Below are 16 crystals of space group R-3 that contain selenium. Their formation energy and lattice parameter a were calculated with PBEsol. The program was GPAW 26.7.0. The mean atomic mass is not a result of the calculations. It follows from the formula.

| crystal | mean atomic mass (u) | formation energy (eV/atom) | a (Å) |
|---|---|---|---|
| LiBi6Se8 | 126.2 | −0.3166 | 8.8886 |
| PdPt3Se8 | 110.3 | −0.2544 | 8.7081 |
| Ir3RuSe8 | 109.1 | −0.3372 | 8.4645 |
| Ta3Se8 | 106.8 | −0.3875 | 9.1248 |
| Pd3PtSe8 | 95.5 | −0.2808 | 8.6697 |
| IrRu3Se8 | 93.9 | −0.4534 | 8.3865 |
| Sb3Se8 | 90.6 | −0.0486 | 9.6330 |
| Mo6SbSe8 | 88.6 | −0.4833 | 9.4334 |
| Rh3Se8 | 85.5 | −0.4281 | 8.4779 |
| FeMo6Se8 | 84.2 | −0.4363 | 9.4715 |
| MnMo6Se8 | 84.2 | −0.4879 | 9.4818 |
| LiMo6Se8 | 81.0 | −0.6345 | 9.4904 |
| Li2NbBiSe6 | 79.0 | −0.5015 | 6.3301 |
| AlInSe3 | 75.7 | −0.6423 | 6.6237 |
| Cr2Se3 | 68.2 | −0.5037 | 6.1360 |
| MgTiSe3 | 61.8 | −1.0917 | 6.4798 |

No crystal in the table has a formation energy above that of Sb3Se8, which is −0.0486 eV/atom. No crystal has one below that of MgTiSe3, which is −1.0917 eV/atom. The mean atomic mass and the formation energy tend to rise together. There may be exceptions.

An exception is Ir3RuSe8. Its mean atomic mass of 109.1 u is higher than the 90.6 u of Sb3Se8. Its formation energy of −0.3372 eV/atom is lower than the −0.0486 eV/atom of Sb3Se8. IrRu3Se8 and Rh3Se8 also depart from the tendency: IrRu3Se8 has the higher mean atomic mass (93.9 u against 85.5 u), yet its formation energy is lower (−0.4534 eV/atom against −0.4281 eV/atom).